**Crystals with the wurtzite structure: band gap and lattice parameter c**

The table below lists band gap and lattice parameter c for 11 crystals with the wurtzite structure. All values were calculated at the PW91 level with SIESTA 5.4.2.

```json
[
  {"crystal": "AlP", "band gap (eV)": 1.968, "c (Å)": 6.41},
  {"crystal": "InP", "band gap (eV)": 0.510, "c (Å)": 6.93},
  {"crystal": "MgSe", "band gap (eV)": 2.589, "c (Å)": 6.89},
  {"crystal": "SiC", "band gap (eV)": 2.346, "c (Å)": 5.10},
  {"crystal": "GaSb", "band gap (eV)": 0.000, "c (Å)": 7.24},
  {"crystal": "InAs", "band gap (eV)": 0.000, "c (Å)": 7.19},
  {"crystal": "HgSe", "band gap (eV)": 0.000, "c (Å)": 7.05},
  {"crystal": "InN", "band gap (eV)": 0.000, "c (Å)": 5.84},
  {"crystal": "MgTe", "band gap (eV)": 2.408, "c (Å)": 7.53},
  {"crystal": "GaP", "band gap (eV)": 1.278, "c (Å)": 6.44},
  {"crystal": "BP", "band gap (eV)": 1.246, "c (Å)": 5.34}
]
```

No monotonic change of the band gap is found in the series BP 1.246 eV, AlP 1.968 eV, GaP 1.278 eV, InP 0.510 eV. No clear relation between the lattice parameter c and the band gap is apparent in this table.